# Elastic constant C33, elastic constant C13 and shear modulus of crystals that contain scandium

This table holds the elastic constant C33, elastic constant C13 and shear modulus that I calculated for 8 crystals that contain scandium. The calculations were done with MACE-MPA-0 in MACE.

| crystal | C33 (GPa) | C13 (GPa) | shear modulus (GPa) |
|---|---|---|---|
| RbScCdN2 (P-4m2) | 61 | 8 | 15 |
| Ba4ScTa2SbO12 (P4/mmm) | 200 | 64 | 70 |
| LaScFeBiO6 (R3) | 112 | 66 | 53 |
| Li2ScTaCo4 (R-3m) | 230 | 84 | 53 |
| Sc3AlInN5 (R3m) | 378 | 92 | 119 |
| La2ScAlO6 (P4/mmm) | 317 | 99 | 103 |
| La2ScTiO6 (P4/mmm) | 326 | 110 | 87 |
| Sc2AlInN4 (I4/mmm) | 352 | 135 | 130 |

I find the highest elastic constant C13 for Sc2AlInN4 (135 GPa) and the lowest for RbScCdN2 (8 GPa). On the whole, a higher elastic constant C33 goes with a higher elastic constant C13 in this table.

Sc3AlInN5 and La2ScTiO6 are an exception. Sc3AlInN5 has the higher elastic constant C33 (378 GPa against 326 GPa). Yet its elastic constant C13 is lower, at 92 GPa against 110 GPa. For the 3 crystals that contain aluminium, the elastic constant C13 averages 109 GPa. For all other crystals in the table it averages 66 GPa. Whether every crystal listed here can actually be made is not settled by calculations of this kind. Some are known only on paper.